The table covers 8 crystals of the CdI2 type. Their lattice parameter c, elastic constant C13 and mean nearest-neighbour distance were not measured but calculated, using PBEsol as implemented in VASP.

```
crystal  c (Å)  C13 (GPa)  mean nearest-neighbour distance (Å)
NaGe2    5.005      15.89                               2.6825
BaSi2    5.198      34.32                               2.6955
CaSi2    4.832      36.63                               2.5891
PdTe2    5.086      48.35                               2.6967
Ga2Cu    5.966      68.78                               2.5338
Al2Re    2.669      84.29                               2.6321
Nb2B     4.981     106.42                               2.2427
Nb2C     4.947     128.76                               2.1796
```

PdTe2 came out with the largest mean nearest-neighbour distance (2.6967 Å), while Nb2C had the smallest (2.1796 Å). In most pairs of crystals, the one with the higher elastic constant C13 had the smaller mean nearest-neighbour distance. Not every pair followed it. PdTe2 had a higher elastic constant C13 than NaGe2 (48.35 GPa against 15.89 GPa), but a mean nearest-neighbour distance of 2.6967 Å, which was larger than the 2.6825 Å of NaGe2.